**Point defects in crystals that contain strontium and their density of states near the Fermi level and maximum atomic spin moment**

Here we compare 7 point defects in crystals that contain strontium. For each, the table gives the density of states near the Fermi level and maximum atomic spin moment. These were calculated with PBEsol, using VASP 6.6.1.

| crystal | crystal structure | defect | DOS within 0.4 eV of the Fermi level (states/eV per atom) | max. spin moment of an atom (μB) |
|---|---|---|---|---|
| Sr2VO4 | I4/mmm | Bi-doped, cell of 35 atoms | 0.3 | 0.67 |
| SrFe2As2 | I4/mmm | As-on-Fe antisite, cell of 25 atoms | 0.8 | 0.87 |
| SrRuP2O8 | C2/m | As-doped, cell of 36 atoms | 0.2 | 1.39 |
| SrNiO2 | Cmcm | 12.5% Fe | 0.4 | 2.61 |
| Sr2CoCu2S2O2 | I4/mmm | Ni-doped, cell of 36 atoms | 0.5 | 1.80 |
| Sr2FeCuSO3 | P4/nmm | 25% Y | 0.3 | 2.93 |
| Sr3Fe2CuO6 | P4/mmm | O vacancy (next to 2 Fe), cell of 47 atoms | 0.5 | 2.85 |

The largest maximum atomic spin moment in the table is that of Sr2FeCuSO3 with 25% Y. The smallest is that of Bi-doped Sr2VO4. For these crystals, the maximum atomic spin moment and the density of states near the Fermi level appear unrelated. The 3 crystals that contain copper have a mean maximum atomic spin moment of 2.53 μB. The others have a mean of 1.39 μB.